### Calculated density of states near the Fermi level and formation energy for crystals of space group Amm2

The density of states near the Fermi level and formation energy shown here for 8 crystals of space group Amm2 come from PBEsol calculations run in VASP.

| crystal | DOS within 0.2 eV of the Fermi level (states/eV per atom) | formation energy (eV/atom) |
|---|---|---|
| Au2GeSbP | 0.38 | 0.1837 |
| AuPd5Sn2 | 0.37 | -0.4514 |
| Co3PtRu2Si3 | 1.01 | -0.2974 |
| Ti2Ru3MoSi3 | 0.76 | -0.7111 |
| TaVSi4 | 0.56 | -0.3710 |
| Ta2CoCu | 0.96 | 0.0109 |
| Ni3Pd2PtSi3 | 0.24 | -0.6999 |
| Li4SiPbP4 | 0.23 | -0.1413 |

Density of states near the Fermi level ranges from 0.23 states/eV per atom for Li4SiPbP4 to 1.01 states/eV per atom for Co3PtRu2Si3. Formation energy shows no clear dependence on density of states near the Fermi level here.